### Maximum zone-centre phonon frequency without LO shift and mean nearest-neighbour distance of crystals that contain scandium

Calculated values of the maximum zone-centre phonon frequency without LO shift and mean nearest-neighbour distance for 12 crystals that contain scandium are summarized below. The calculations used MACE-MPA-0 as implemented in MACE.

| crystal | structure | max. phonon at Γ, no LO shift (cm⁻¹) | mean nearest-neighbour distance (Å) |
|---|---|---|---|
| Li2ScRhO4 | P-3m1 | 826.4 | 1.871 |
| YScBN3 | Imm2 | 692.0 | 1.932 |
| Sc2Al3BiO9 | Cmmm | 790.4 | 1.939 |
| LaSc2AlO6 | Pmn2_1 | 670.5 | 1.960 |
| YSc3Al2O9 | P3m1 | 629.1 | 2.078 |
| Sr2ScRuO6 | R-3 | 744.7 | 2.110 |
| Mg2ScBiO6 | P4/mmm | 764.9 | 2.131 |
| LaY2Sc3O9 | Cm | 618.1 | 2.142 |
| SrCaScTcO6 | F-43m | 804.4 | 2.143 |
| LaScO3 | P-3m1 | 608.4 | 2.245 |
| Sc2Ru2AsP | P-6 | 285.6 | 2.575 |
| NaScTe2 | I4/mcm | 268.9 | 2.991 |

In general, the maximum zone-centre phonon frequency without LO shift is lower where the mean nearest-neighbour distance is larger, with some exceptions. SrCaScTcO6 runs against this trend. Its mean nearest-neighbour distance is larger than that of LaSc2AlO6 (2.143 Å against 1.960 Å), yet its maximum zone-centre phonon frequency without LO shift is higher (804.4 cm⁻¹ against 670.5 cm⁻¹).